Computed distance to the site's neighbours and maximum gap near the Fermi level of arsenic-doped crystals

Below you will find 10 arsenic-doped crystals with their distance to the site's neighbours and maximum gap near the Fermi level, all of them computed with r2SCAN in VASP 6.6.1.

```
crystal,crystal structure,defect,mean distance to neighbours (Å),max. gap near the Fermi level (eV)
Sb4Te3Se3,–,"As-doped, sheet, cell of 20 atoms",3.0388,0.698
Ba5Ta4O15,P-3m1,"As-doped, cell of 24 atoms",2.5266,0.722
Ga2InN3,R3,"As-doped, cell of 24 atoms",2.3937,0.947
BeCd3SeS3,R3m,"As-doped, cell of 32 atoms",2.2599,1.356
Zn2TeSe,R3m,"As-doped, cell of 28 atoms",2.3971,1.244
GaAlP2,R3m,"As-doped, cell of 28 atoms",2.4171,0.938
In4SbP3,P-43m,"As-doped, cell of 32 atoms",2.6586,0.302
GeSnSb4Te8,–,"As-doped, sheet, cell of 28 atoms",2.9459,0.571
Mg2InSbN4,Pmn2_1,"As-doped, cell of 32 atoms",1.8257,1.698
AlN,rock salt,"As-doped, cell of 54 atoms",2.2291,3.971
```

Crystals with a larger maximum gap near the Fermi level mostly have a smaller distance to the site's neighbours. As-doped Sb4Te3Se3 and As-doped In4SbP3 go against this. The maximum gap near the Fermi level of As-doped Sb4Te3Se3 is larger (0.698 eV against 0.302 eV), but its distance to the site's neighbours is larger than that of As-doped In4SbP3 (3.0388 Å against 2.6586 Å). Of all the crystals here, As-doped AlN has the largest maximum gap near the Fermi level (3.971 eV), while As-doped In4SbP3 has the smallest (0.302 eV).